This table gathers calculated formation energy and mean nearest-neighbour distance for 17 crystals that contain lanthanum. The calculations were done in MACE with MACE-MPA-0.

\begin{tabular}{lrrr}
\hline
crystal & structure & formation energy (eV/atom) & mean nearest-neighbour distance (Å) \\
\hline
La3Ta2N3O4 & I-4m2 & -2.432 & 2.18 \\
LaSc2SbO6 & R32 & -2.987 & 2.14 \\
LaInN2 & P4/mmm & -0.434 & 2.53 \\
LaNbPb2O6 & Fm-3m & -2.227 & 2.25 \\
Ba2LaCu3O6 & P4/mmm & -2.007 & 2.13 \\
La5Si3 & I4/mcm & -0.613 & 3.00 \\
La2O3 & Ia-3 & -3.626 & 2.42 \\
LaGdCuO4 & Cmcm & -2.780 & 2.17 \\
KLaNbBiO6 & F-43m & -2.312 & 2.23 \\
NaLaTi2S6 & P4/mmm & -1.368 & 2.55 \\
LaSc3 & Cu3Au type & 0.079 & 3.40 \\
LiLa2ZnIn2 & P-6m2 & -0.412 & 3.04 \\
LaSiO & R-3m & -2.181 & 2.40 \\
La4P2Te3 & P-6m2 & -1.000 & 3.12 \\
SrLaCuO4 & Cmcm & -2.381 & 2.13 \\
NaLiLa2Ti4O12 & P1 & -3.199 & 1.97 \\
CsLaO2 & P6\_3/mmc & -2.714 & 2.66 \\
\hline
\end{tabular}

The formation energy spans from −3.626 eV/atom for La2O3 to 0.079 eV/atom for LaSc3. As a rule of thumb for this table, the formation energy is higher in crystals whose mean nearest-neighbour distance is larger. The tendency does not hold everywhere. Compare La2O3 and Ba2LaCu3O6: the mean nearest-neighbour distance is 2.42 Å for La2O3 and 2.13 Å for Ba2LaCu3O6, while the formation energy is −3.626 eV/atom for La2O3 and −2.007 eV/atom for Ba2LaCu3O6, so the formation energy of La2O3 is lower.